These 7 crystals of the Cu3Au type are listed with their lattice parameter a and density, which we calculated with HSE06 in the unnamed code.

| crystal | a (Å) | density (g/cm³) |
|---|---|---|
| Zn3Al | 3.97 | 5.91 |
| Co3Pt | 3.71 | 12.13 |
| AlCu3 | 3.68 | 7.24 |
| Pd3Sn | 4.00 | 11.36 |
| Ti3Ga | 4.01 | 5.49 |
| Ti3Al | 4.04 | 4.31 |
| VIr3 | 3.79 | 19.14 |

Density and lattice parameter a roughly move against each other: where the density is higher, the lattice parameter a is mostly smaller. Compare VIr3 and AlCu3. The density of VIr3 is higher (19.14 g/cm³ against 7.24 g/cm³), but its lattice parameter a is larger (3.79 Å against 3.68 Å). The lattice parameter a spans from AlCu3, at 3.68 Å, to Ti3Al, at 4.04 Å.